## Films with (010) faces: electron affinity, band gap and ionisation energy

This table gives calculated electron affinity, band gap and ionisation energy for 9 films with (010) faces. The method is PBE+D3, and the calculations were done in CP2K. The structures were relaxed with a different method, PBEsol, before these calculations.

| crystal | crystal structure | film | electron affinity (eV) | band gap (eV) | ionisation energy (eV) |
|---|---|---|---|---|---|
| Cd2SnO4(010) | Pbam | 14.9 Å | 5.3 | 0.584 | 5.90 |
| InAlN2(010) | Pna2_1 | 10.0 Å | 4.2 | 1.340 | 5.55 |
| BiF3(010) | Pnma | 7.2 Å | 4.1 | 4.423 | 8.54 |
| SiGeO4(010) | Pc | 5.1 Å | 4.1 | 4.241 | 8.31 |
| CdAs(010) | Pbca | 11.7 Å | 4.0 | 0.505 | 4.50 |
| GaAlN2(010) | Cm | 4.7 Å | 3.8 | 1.699 | 5.46 |
| SiGe2Sn(010) | Fmm2 | 4.9 Å, H-capped | 3.7 | 1.391 | 5.05 |
| MgZnO2(010) | Cm | 4.9 Å | 3.6 | 2.119 | 5.68 |
| CsPbBr3(010) | Pnma | 4.5 Å | 2.4 | 3.836 | 6.26 |

BiF3(010) has the largest band gap in the table, 4.423 eV. The smallest band gap belongs to CdAs(010), at 0.505 eV. The band gap mostly follows the ionisation energy. A higher ionisation energy usually comes with a larger band gap. Not every crystal fits. Cd2SnO4(010) has the higher ionisation energy (5.90 eV, against 5.46 eV for GaAlN2(010)) but the smaller band gap (0.584 eV, against 1.699 eV).